## Computed change in volume per atom, distance to the site's neighbours and maximum gap near the Fermi level for point defects in crystals that contain lead

We calculated the change in volume per atom, distance to the site's neighbours and maximum gap near the Fermi level of 7 point defects in crystals that contain lead with r2SCAN+rVV10, using the unnamed plane-wave code, and collected the results in this table.

| crystal | crystal structure | defect | change in volume (%) | mean distance to neighbours (Å) | max. gap near the Fermi level (eV) |
|---|---|---|---|---|---|
| Pb4SeS3 | Cmmm | 12.5% Al, +1.5% biaxial strain in the (001) plane | -1.3 | 2.77 | 0.671 |
| Sn2Pb4Te5Se | P3m1 | Sb-doped, cell of 36 atoms | -0.1 | 3.04 | 0.414 |
| Pb3Se2S | Immm | Ga-doped, cell of 30 atoms | -2.0 | 2.97 | 0.330 |
| PbO | Pbcm | Sb-doped, cell of 32 atoms | -1.7 | 2.11 | 2.289 |
| CaHf2PbO6 | Imm2 | Ag-doped, cell of 40 atoms | -0.4 | 2.56 | 3.626 |
| Al2PbO4 | Ama2 | Ga-doped, cell of 42 atoms | 0.5 | 1.83 | 4.322 |
| PbTe | rock salt | P-doped, cell of 32 atoms | -0.5 | 3.12 | 0.909 |

Among these, Ga-doped Al2PbO4 has the largest maximum gap near the Fermi level (4.322 eV) and Ga-doped Pb3Se2S has the smallest maximum gap near the Fermi level (0.330 eV). In most cases, the crystals with a larger distance to the site's neighbours show a smaller maximum gap near the Fermi level. Not every pair fits. The distance to the site's neighbours of P-doped PbTe is larger than that of Ga-doped Pb3Se2S (3.12 Å against 2.97 Å), and still the maximum gap near the Fermi level of P-doped PbTe is larger (0.909 eV against 0.330 eV). The mean maximum gap near the Fermi level is 3.412 eV across the 3 crystals that contain oxygen, compared with 0.581 eV across the others.